**Mean nearest-neighbour distance, energy above the bulk and layer spacing for a set of sheets that contain chlorine**

PET-OMAD-S+D3(BJ) calculations in UPET give the mean nearest-neighbour distance, energy above the bulk and layer spacing of the 16 sheets that contain chlorine listed here.

| crystal | form | mean nearest-neighbour distance (Å) | energy above the bulk (J/m²) | layer spacing (Å) |
|---|---|---|---|---|
| MgCdCl4 | 2 layers | 2.51 | 0.3 | 5.69 |
| CdCl2 | 2 layers | 2.61 | 0.3 | 5.69 |
| YScCl6 | 2 layers | 2.49 | 0.3 | 5.76 |
| AlCl3 | 4 layers | 2.31 | 0.3 | 5.69 |
| MgZnCl4 | 2 layers | 2.45 | 0.3 | 5.70 |
| MgCl2 | 3 layers | 2.48 | 0.3 | 5.70 |
| HfTi3N4Cl4 | 2 layers | 2.14 | 0.4 | 7.53 |
| ZrNCl | 2 layers | 2.31 | 0.4 | 8.92 |
| LiGaCl4 | 2 layers | 2.36 | 0.3 | 5.63 |
| MgCd2Cl6 | 3 layers | 2.52 | 0.3 | 5.68 |
| Zn2NCl | 4 layers | 2.03 | 0.5 | 6.33 |
| YCl3 | 2 layers | 2.62 | 0.2 | 5.80 |
| Mg3ICl5 | 2 layers | 2.52 | 0.3 | 6.09 |
| ZnCl2 | 3 layers | 2.26 | 0.3 | 5.23 |
| AlClO | 2 layers | 2.00 | 0.3 | 7.62 |
| ZrTiN2Cl2 | 2 layers | 2.21 | 0.5 | 8.86 |

At 2.62 Å, the mean nearest-neighbour distance of YCl3 is the largest in the table. At 2.00 Å, that of AlClO is the smallest. In most cases, the crystals with the higher energy above the bulk have the smaller mean nearest-neighbour distance. Against this tendency, ZrNCl has a higher energy above the bulk than AlClO (0.4 J/m² against 0.3 J/m²) and yet a larger mean nearest-neighbour distance (2.31 Å against 2.00 Å).